### Elastic constant C12, formation energy, minimum optical phonon frequency and elastic constant C13 for a set of crystals of space group P3m1

For 9 crystals of space group P3m1, the elastic constant C12, formation energy, minimum optical phonon frequency and elastic constant C13 were calculated with PET-OMat-S using UPET. The values are given below.

| crystal | C12 (GPa) | formation energy (eV/atom) | min. optical phonon at Γ (cm⁻¹) | C13 (GPa) |
|---|---|---|---|---|
| Co7Pd2Sn3 | 135.9 | 0.0238 | 35 | 103.57 |
| MgCd2Se2S | 41.7 | -0.7440 | 45 | 40.86 |
| HfPbSbN | 74.6 | -0.5234 | 18 | 27.34 |
| TiSiSnC | 48.4 | 0.5574 | 67 | 61.51 |
| YGaN2 | 92.3 | -0.8769 | 115 | 97.67 |
| Nb2Cr2SiC3 | 127.2 | -0.2004 | 64 | 156.37 |
| TiTa4NbC6 | 172.4 | -0.6764 | 72 | 199.31 |
| YAlP2 | 40.2 | -0.7381 | 47 | 48.90 |
| AlGa2As3 | 36.0 | -0.3819 | 55 | 28.48 |

Elastic constant C12 and elastic constant C13 follow each other loosely: the crystals with a higher elastic constant C12 are mostly those with a higher elastic constant C13. Exceptions exist, such as HfPbSbN compared with YAlP2. The elastic constant C12 of HfPbSbN (74.6 GPa) is higher than that of YAlP2 (40.2 GPa), but its elastic constant C13 (27.34 GPa) is lower than 48.90 GPa. Calculations of this kind do not show whether all of these crystals can actually be made, and some of them exist only on paper.